## Survey of sheets that contain selenium: mean nearest-neighbour distance and band gap

Calculations with PBE in the unnamed plane-wave code give the mean nearest-neighbour distance and band gap of the 15 sheets that contain selenium listed below.

```
crystal	mean nearest-neighbour distance (Å)	band gap (eV)
Ge2TeSe2S	2.569	0.0
Si3SnSe4S4	2.429	0.2
Ti2PtSe3S3	2.461	0.1
NbWSe2S2	2.488	0.0
InSnBiSe4	2.875	0.7
TaWSe2S2	2.479	0.0
HfSn2Te2SeS3	2.665	0.0
Nb2InBiSe4S4	2.507	0.4
Al4Ga2Te3Se3	2.542	1.7
VWSe2S2	2.417	0.0
Mg2Sb2SeS5	2.445	1.2
Bi2Sb2SeS5	2.764	0.8
Hf4PtSe2S8	2.527	1.0
Mo3SeS5	2.426	1.6
TiPtTeSeS2	2.441	0.0
```

For these crystals, the band gap and the mean nearest-neighbour distance appear unrelated. Among the 3 crystals that contain tungsten, the mean band gap is 0.0 eV. The other crystals give a mean of 0.6 eV.